### The maximum shift of a host atom, outward shift of the neighbours and defect formation energy of point defects in crystals that contain oxygen

For 20 point defects in crystals that contain oxygen, we calculated the maximum shift of a host atom, outward shift of the neighbours and defect formation energy with PBEsol, using VASP. The results are collected in the table below.

```
crystal     crystal structure                                             defect  max. shift of a host atom (Å)  mean outward shift of neighbours (Å)  defect formation energy (eV)
LuScTa2O8                  C2         Ta vacancy (site 1 of 2), cell of 23 atoms                            0.4                                 0.315                         16.82
Mg2Zn2CdO5                 Cm         Zn vacancy (site 1 of 2), cell of 29 atoms                            0.3                                 0.262                          5.95
TiZn2O4                P4_322                       Ti vacancy, cell of 27 atoms                            0.4                                 0.258                         13.52
MgSiO3                   C2/m                       Si vacancy, cell of 29 atoms                            0.9                                 0.242                         10.93
LaLuO3                  P-3m1                       Lu vacancy, cell of 29 atoms                            0.4                                 0.211                         12.33
Mg2TiSiO6                  R3                       Ti vacancy, cell of 39 atoms                            0.3                                 0.179                         14.59
FeSbO3                    R3m                       Fe vacancy, cell of 29 atoms                            0.3                                 0.175                          3.54
AlBiO3                    R3c                       Bi vacancy, cell of 39 atoms                            0.2                                 0.144                          5.92
BaSnO3       cubic perovskite                       Ba vacancy, cell of 39 atoms                            0.1                                 0.119                          8.95
Ge3PbO8                  Immm         Ge vacancy (site 2 of 2), cell of 23 atoms                            0.5                                 0.096                         10.92
IrO2                   rutile                       Ir vacancy, cell of 23 atoms                            0.1                                 0.096                          0.45
Si3GeO8                  P2/m                       Ge vacancy, cell of 47 atoms                            0.2                                 0.045                         10.95
Ba2TiTaO6              P4/mmm                       Ba vacancy, cell of 29 atoms                            0.2                                 0.036                          3.43
Mg2ZnO3                  P2/m  Zn-on-Mg antisite (site 3 of 3), cell of 48 atoms                            0.0                                 0.027                          2.86
ZrHfO4                 I4_1md                Zr-on-Hf antisite, cell of 24 atoms                            0.0                                 0.014                          0.42
Mg2SiGeO6                  R3          O vacancy (site 1 of 2), cell of 39 atoms                            0.4                                −0.014                          5.16
Sn3PbO8                  Cmmm          O vacancy (site 1 of 3), cell of 23 atoms                            0.6                                −0.036                          2.76
ZrTi3O8                    Pm          O vacancy (site 5 of 8), cell of 23 atoms                            0.4                                −0.041                          5.77
Ta2CoO6              P4_2/mnm                Co-on-Ta antisite, cell of 36 atoms                            0.2                                −0.046                          7.24
In2SiGeO7                  Cm                Si-on-In antisite, cell of 33 atoms                            0.9                                −0.325                         −0.81
```

Crystals with a larger outward shift of the neighbours mostly show a higher defect formation energy too, although not every pair need follow this. Compare the Ir vacancy in IrO2 and the Co-on-Ta antisite in Ta2CoO6. The Ir vacancy in IrO2 has the larger outward shift of the neighbours, 0.096 Å against −0.046 Å, yet the defect formation energy of the Ir vacancy in IrO2, at 0.45 eV, is lower than the 7.24 eV of the Co-on-Ta antisite in Ta2CoO6. The Ta vacancy in LuScTa2O8 has the highest defect formation energy in the table, at 16.82 eV, and the Si-on-In antisite in In2SiGeO7 has the lowest defect formation energy, at −0.81 eV.

Defect energies are for neutral defects, with atoms exchanged with the pure elements.